Calculated ionisation energy, mean nearest-neighbour distance and band gap of films with (100) faces

Listed below are 10 films with (100) faces, each with its ionisation energy, mean nearest-neighbour distance and band gap, all calculated with PBE as implemented in VASP 6.6.1.

| crystal | crystal structure | film | ionisation energy (eV) | mean nearest-neighbour distance (Å) | band gap (eV) |
|---|---|---|---|---|---|
| Al2Ga3Sb5(100) | I-4m2 | 8.8 Å | 4.667 | 2.68 | 0.590 |
| Ag3BrCl2(100) | Immm | 4.0 Å | 5.936 | 2.51 | 2.037 |
| Al10Ga5Sb6As9(100) | – | 10 Å, Sb at the surface | 4.638 | 2.49 | 0.366 |
| Al2GaAs3(100) | – | 8 Å, As at the surface | 5.239 | 2.46 | 1.143 |
| LaLuO3(100) | Pnma | 6.0 Å | 5.183 | 2.16 | 2.978 |
| Mg5ZnO6(100) | C2/m | 12.8 Å | 5.083 | 2.12 | 3.087 |
| YCrO3(100) | Pnma | 8.4 Å | 4.062 | 2.00 | 0.512 |
| GaAlN2(100) | Pmn2_1 | 4.8 Å | 5.454 | 1.85 | 1.554 |
| SiO2(100) | P4_12_12 | 5.1 Å | 8.507 | 1.64 | 5.644 |
| B3AsN2(100) | Imm2 | 5.7 Å | 5.808 | 1.53 | 2.602 |

Of the crystals listed, SiO2(100) has the largest band gap, at 5.644 eV, and Al10Ga5Sb6As9(100) the smallest band gap, at 0.366 eV. In general, the ionisation energy increases with the band gap, although the correspondence is not strict. One departure concerns Mg5ZnO6(100) and Ag3BrCl2(100). With a band gap of 3.087 eV, Mg5ZnO6(100) exceeds Ag3BrCl2(100) (2.037 eV), while its ionisation energy, at 5.083 eV, is lower than that of Ag3BrCl2(100), at 5.936 eV.